For 12 films with (11-20) faces that contain phosphorus we computed the surface energy and mean nearest-neighbour distance at the PET-OMat-S level in UPET 0.3.1. The results are given in the following table.

```
crystal             crystal structure    film  surface energy (J/m²)  mean nearest-neighbour distance (Å)
In4As2PN(11-20)                   R3m  10.2 Å                  0.304                                2.446
Al2SbP(11-20)                    P3m1  10.2 Å                  0.448                                2.435
Al2In3As2P3(11-20)                R3m   4.1 Å                  0.475                                2.445
ZnSiP2(11-20)                    P3m1   9.5 Å                  0.479                                2.245
Ga4SbAsP2(11-20)                  R3m  10.2 Å                  0.491                                2.422
AlB2AsP2(11-20)                  P3m1   3.5 Å                  0.663                                1.969
Al4InAs2P3(11-20)                 R3m   8.0 Å                  0.702                                2.391
Al2AsP(11-20)                     R3m  17.8 Å                  0.759                                2.393
Al5As4P(11-20)                    R3m   6.0 Å                  0.767                                2.427
HfP(11-20)                   P6_3/mmc   7.3 Å                  1.638                                2.516
MoP(11-20)                    WC type   9.6 Å                  2.288                                2.421
TaP(11-20)                    WC type   9.9 Å                  2.354                                2.508
```

For this set of crystals, knowing the surface energy tells us little about the mean nearest-neighbour distance.